# Crystals that contain tin: calculated mean nearest-neighbour distance, Young's modulus and maximum zone-centre phonon frequency without LO shift

We calculated the mean nearest-neighbour distance, Young's modulus and maximum zone-centre phonon frequency without LO shift of 10 crystals that contain tin with MACE-MPA-0, using MACE 0.3.16, and collect the results in the table below.

```
crystal             mean nearest-neighbour distance (Å)  Young's modulus (GPa)  max. phonon at Γ, no LO shift (cm⁻¹)
CoAgSn8 (C222)                                     2.72                   41.5                                 178.7
ZrWSn2S8 (C2/m)                                    2.51                   59.0                                 315.5
CoNiSnS4 (Cm)                                      2.26                   60.3                                 370.2
Ge6SnPb (Pm)                                       2.53                   61.0                                 237.6
Co2Cu3AuSn6 (P312)                                 2.60                   85.2                                 218.8
NiPd2Sn4 (Cm)                                      2.72                   85.9                                 191.0
Al2Ni7Sn2 (P-6m2)                                  2.42                  111.4                                 289.7
Mn2FeSn (Ama2)                                     2.53                  118.3                                 213.6
MgSnN2 (I-42d)                                     2.10                  151.2                                 599.5
ZrHfSn2O8 (C2/m)                                   2.10                  230.3                                 720.7
```

The highest maximum zone-centre phonon frequency without LO shift in the table belongs to ZrHfSn2O8 (720.7 cm⁻¹) and the lowest maximum zone-centre phonon frequency without LO shift to CoAgSn8 (178.7 cm⁻¹). The maximum zone-centre phonon frequency without LO shift and the mean nearest-neighbour distance are inversely correlated: where the maximum zone-centre phonon frequency without LO shift is higher, the mean nearest-neighbour distance is usually smaller. This trend is not without exceptions. ZrWSn2S8 has a higher maximum zone-centre phonon frequency without LO shift than Al2Ni7Sn2 (315.5 cm⁻¹ against 289.7 cm⁻¹), yet its mean nearest-neighbour distance is larger (2.51 Å against 2.42 Å).